Calculations with vdW-DF-C09 in SIESTA 5.4.2 supplied the formation energy, density and mean nearest-neighbour distance of the 9 crystals that contain antimony shown in the table.

\begin{tabular}{lrrrr}
\hline
crystal & structure & formation energy (eV/atom) & density (g/cm³) & mean nearest-neighbour distance (Å) \\
\hline
InBSbP & R3m & 0.1275 & 5.22 & 2.2131 \\
InSb & wurtzite & -0.0300 & 5.56 & 2.8395 \\
GaInSbAs & R3m & -0.0830 & 5.39 & 2.6329 \\
GaInSbAs & Cm & -0.1275 & 5.46 & 2.5861 \\
InB3SbN3 & Pmm2 & -0.2193 & 3.45 & 1.6123 \\
Bi2Sb2Te3Se3 & Cm & -0.2412 & 6.97 & 2.9514 \\
InSbTe2Se & R3m & -0.2719 & 6.36 & 2.9447 \\
GaSb3Te2SeS3 & Cm & -0.3677 & 5.59 & 2.7062 \\
GaSb3Te2S4 & Cm & -0.4208 & 5.42 & 2.6434 \\
\hline
\end{tabular}

Bi2Sb2Te3Se3 shows the highest density in the table (6.97 g/cm³), while InB3SbN3 shows the lowest density (3.45 g/cm³). On the whole, the mean nearest-neighbour distance increases with the density, though the trend admits exceptions. GaInSbAs (Cm) has a higher density than GaInSbAs (R3m) (5.46 g/cm³ against 5.39 g/cm³), yet its mean nearest-neighbour distance is smaller, at 2.5861 Å against 2.6329 Å. The 3 crystals that contain selenium have a mean density of 6.31 g/cm³. For the others, the mean is 5.08 g/cm³.